This table covers 10 crystals of three elements. Its columns hold the minimum direct gap and density, which we obtain from PBE+D3(BJ) calculations in GPAW.

```
crystal   structure  minimum direct gap (eV)  density (g/cm³)
AlPS4         P-42c                      2.7              2.2
HfSnCl8          P2                      2.4              3.5
HfTiCl8          P2                      2.4              3.3
GaCuO2     P6_3/mmc                      1.5              6.1
SiSn3S8       P-3m1                      1.4              4.2
Hf3Se2S4       P3m1                      1.3              6.8
W2SeS3         Pmm2                      1.2              8.3
Sn3Se2S4        P-1                      1.1              5.0
GaAuF4         Cmmm                      0.3              6.1
GaInN2          R3m                      0.1              6.4
```

We find the highest density for W2SeS3, at 8.3 g/cm³, and the lowest density for AlPS4, at 2.2 g/cm³. Crystals with a larger minimum direct gap mostly have a lower density. Hf3Se2S4 and GaAuF4 break the tendency. The minimum direct gap is larger for Hf3Se2S4 (1.3 eV, against 0.3 eV), while the density is higher for Hf3Se2S4 (6.8 g/cm³, against 6.1 g/cm³). Splitting the table, we find a mean density of 6.7 g/cm³ among the 3 crystals that contain selenium and 4.5 g/cm³ among the remaining ones.